# Lattice parameter a and band gap of crystals of space group Fm-3m that contain oxygen

Here we look at 8 crystals of space group Fm-3m that contain oxygen. For each one, the lattice parameter a and band gap were computed with LDA, using GPAW, and the results are collected in the table.

```
crystal    a (Å)  band gap (eV)
Ca2FeCoO6  7.339            0.0
Sr2FeCoO6  7.474            0.0
Ba2FeCoO6  7.700            0.0
BaCaTi2O6  7.770            1.8
NaLaSn2O6  7.959            2.1
HfTiPb2O6  7.963            2.3
Ba2ZrTiO6  8.079            2.4
Ca2ZrSnO6  8.016            4.0
```

Sort the rows by lattice parameter a and the band gap mostly climbs along with it, so a larger lattice parameter a usually means a larger band gap. Ba2ZrTiO6 and Ca2ZrSnO6 run against this tendency. Ba2ZrTiO6 has the larger lattice parameter a of the two (8.079 Å and 8.016 Å), while its band gap is smaller (2.4 eV and 4.0 eV).